Mean nearest-neighbour distance and lattice parameter b for a set of crystals of space group I2_12_12_1

For 13 crystals of space group I2_12_12_1, the mean nearest-neighbour distance and lattice parameter b were calculated with GFN1-xTB using tblite. The results are given below.

| crystal | mean nearest-neighbour distance (Å) | b (Å) |
|---|---|---|
| Al4AsP3 | 2.394 | 5.5560 |
| AlGa3As2P2 | 2.426 | 5.6719 |
| In4As3P | 2.606 | 6.0439 |
| Si3Ge4Sn | 2.473 | 5.7649 |
| GeSn | 2.553 | 6.0890 |
| SiGe2SnC4 | 1.952 | 4.6278 |
| SiGe2Sn | 2.491 | 5.9023 |
| AlIn3P4 | 2.476 | 5.8684 |
| SiC | 1.819 | 4.6171 |
| In4AsP3 | 2.589 | 5.9948 |
| AlGaAsP | 2.404 | 5.6210 |
| ScAlGa2P4 | 2.386 | 5.5888 |
| Al3InAs2P2 | 2.402 | 5.6690 |

The lattice parameter b is mostly larger where the mean nearest-neighbour distance is larger, though not in every case. The tendency does not hold for Al4AsP3 and ScAlGa2P4. The mean nearest-neighbour distance of Al4AsP3 is larger, 2.394 Å against 2.386 Å, but its lattice parameter b, 5.5560 Å, is smaller than that of ScAlGa2P4, 5.5888 Å. The lattice parameter b ranges from 4.6171 Å for SiC to 6.0890 Å for GeSn. For the 4 crystals that contain silicon, the mean lattice parameter b is 5.2280 Å. For the remaining crystals it is 5.7892 Å.